### Calculated density and mean nearest-neighbour distance of crystals that contain bismuth

For a first look at crystals that contain bismuth, the table shows the density and mean nearest-neighbour distance of 16 of them, as calculated with PET-MAD-S 1.6 in UPET. Unlike the other columns, the mean atomic mass is not calculated from the crystal structure but from the formula alone.

```json
[
  {"crystal": "SrHfPt2Bi2", "structure": "R3m", "density (g/cm³)": 11.36, "mean nearest-neighbour distance (Å)": 2.791, "mean atomic mass (u)": 179},
  {"crystal": "Ba2Bi", "structure": "I4/mmm", "density (g/cm³)": 6.00, "mean nearest-neighbour distance (Å)": 3.590, "mean atomic mass (u)": 161},
  {"crystal": "BiSe", "structure": "rock salt", "density (g/cm³)": 8.29, "mean nearest-neighbour distance (Å)": 3.067, "mean atomic mass (u)": 144},
  {"crystal": "GaBi", "structure": "zinc blende", "density (g/cm³)": 7.21, "mean nearest-neighbour distance (Å)": 2.753, "mean atomic mass (u)": 139},
  {"crystal": "NaScBi2Sb2", "structure": "Amm2", "density (g/cm³)": 7.20, "mean nearest-neighbour distance (Å)": 3.118, "mean atomic mass (u)": 122},
  {"crystal": "Bi2SeO2", "structure": "I4/mmm", "density (g/cm³)": 9.46, "mean nearest-neighbour distance (Å)": 2.513, "mean atomic mass (u)": 106},
  {"crystal": "V6Bi3Sb", "structure": "R3m", "density (g/cm³)": 9.30, "mean nearest-neighbour distance (Å)": 2.678, "mean atomic mass (u)": 105},
  {"crystal": "CuBiTeO", "structure": "P4/nmm", "density (g/cm³)": 8.79, "mean nearest-neighbour distance (Å)": 2.500, "mean atomic mass (u)": 104},
  {"crystal": "Ni2BiAs", "structure": "P-6m2", "density (g/cm³)": 9.99, "mean nearest-neighbour distance (Å)": 2.482, "mean atomic mass (u)": 100},
  {"crystal": "Pb2BiSbS6", "structure": "C2/m", "density (g/cm³)": 5.98, "mean nearest-neighbour distance (Å)": 2.619, "mean atomic mass (u)": 94},
  {"crystal": "Cu3BiP", "structure": "P-6m2", "density (g/cm³)": 7.32, "mean nearest-neighbour distance (Å)": 2.296, "mean atomic mass (u)": 86},
  {"crystal": "Cs2HgBiF6", "structure": "Fm-3m", "density (g/cm³)": 5.85, "mean nearest-neighbour distance (Å)": 2.514, "mean atomic mass (u)": 79},
  {"crystal": "TaBiO4", "structure": "Cmcm", "density (g/cm³)": 8.96, "mean nearest-neighbour distance (Å)": 2.030, "mean atomic mass (u)": 76},
  {"crystal": "YBiCl6", "structure": "P4/mmm", "density (g/cm³)": 2.78, "mean nearest-neighbour distance (Å)": 2.647, "mean atomic mass (u)": 64},
  {"crystal": "GaIn2BiO6", "structure": "R3", "density (g/cm³)": 8.01, "mean nearest-neighbour distance (Å)": 2.073, "mean atomic mass (u)": 60},
  {"crystal": "AlBiO3", "structure": "R3c", "density (g/cm³)": 8.52, "mean nearest-neighbour distance (Å)": 1.958, "mean atomic mass (u)": 57}
]
```

As a general tendency, the mean atomic mass is higher where the mean nearest-neighbour distance is larger. YBiCl6 and Ni2BiAs go against this. With 2.647 Å, YBiCl6 has the larger mean nearest-neighbour distance (for Ni2BiAs it is 2.482 Å), but the mean atomic mass of YBiCl6, 64 u, is lower than that of Ni2BiAs, 100 u. Of all the crystals in the table, Ba2Bi has the largest mean nearest-neighbour distance, 3.590 Å, and AlBiO3 has the smallest, 1.958 Å.